Calculated volume per atom and lattice parameter c for crystals of space group Pnnm that contain sulfur

Using VASP at the PBEsol level, we computed the volume per atom and lattice parameter c of 17 crystals of space group Pnnm that contain sulfur. The table collects these results.

| crystal | volume per atom (Å³) | c (Å) |
|---|---|---|
| LiCuS2 | 15.83 | 3.356 |
| PtS2 | 17.52 | 3.676 |
| AlS | 22.57 | 3.599 |
| CoS2 | 13.62 | 3.409 |
| LiAuS2 | 18.71 | 3.504 |
| MnS2 | 13.41 | 3.177 |
| LaAuS2 | 24.46 | 4.413 |
| GaS | 20.03 | 3.638 |
| RuS2 | 14.98 | 3.561 |
| CrS2 | 13.66 | 2.992 |
| InS | 23.11 | 3.949 |
| FeS2 | 13.01 | 3.347 |
| VS2 | 15.54 | 3.137 |
| RhS2 | 15.81 | 3.649 |
| LiAgS2 | 17.86 | 3.547 |
| Bi2SO2 | 17.38 | 3.820 |
| OsS2 | 15.29 | 3.616 |

The lattice parameter c ranges from 2.992 Å for CrS2 to 4.413 Å for LaAuS2. Compare the volume per atom with the lattice parameter c: where one is larger, the other is usually larger too.

The tendency does not hold for AlS and Bi2SO2. The volume per atom of AlS is larger, 22.57 Å³ against 17.38 Å³, but its lattice parameter c, 3.599 Å, is smaller than that of Bi2SO2, 3.820 Å. Along AlS 3.599 Å, GaS 3.638 Å, InS 3.949 Å, where a single element is replaced by the next one down its group, the lattice parameter c increases steadily.